The values in the table are the onset of strong absorption, extinction coefficient at 193 nm and refractive index at 589 nm of 10 crystals of three elements, each calculated with r2SCAN (shifted to the evGW@r2SCAN gap) in VASP 6.6.1.

```
crystal            onset of absorption above 10 per μm (eV)  extinction coefficient at 193 nm  refractive index at 589 nm
CaAg2S2 (P-3m1)                                         3.6                              1.52                         2.7
Li3BiO4 (I-43m)                                         4.3                              0.77                         1.9
Si5SnN8 (Pm)                                            6.5                              0.14                         1.9
MgGeP2 (I-42d)                                          2.9                              2.58                         3.2
CaWO4 (I4_1/a)                                          7.5                              0.00                         1.9
SiC2N4 (Pn-3m)                                          8.2                              0.00                         1.5
CaWSe4 (I4_1/a)                                         2.4                              1.77                         3.3
Li3NbO4 (I-43m)                                         7.4                              0.00                         1.9
BeGeP2 (I-42d)                                          3.2                              3.12                         3.3
Pb3Te2Se (I4/mmm)                                       1.6                              1.19                         6.6
```

No crystal in the table exceeded the refractive index at 589 nm of Pb3Te2Se, which came to 6.6, and none fell below the 1.5 of SiC2N4. The refractive index at 589 nm and the onset of strong absorption tended to move in opposite directions in this table. Not every pair followed this tendency. BeGeP2 had the higher refractive index at 589 nm (3.3 against 3.2 for MgGeP2), yet its onset of strong absorption was higher: 3.2 eV against 2.9 eV.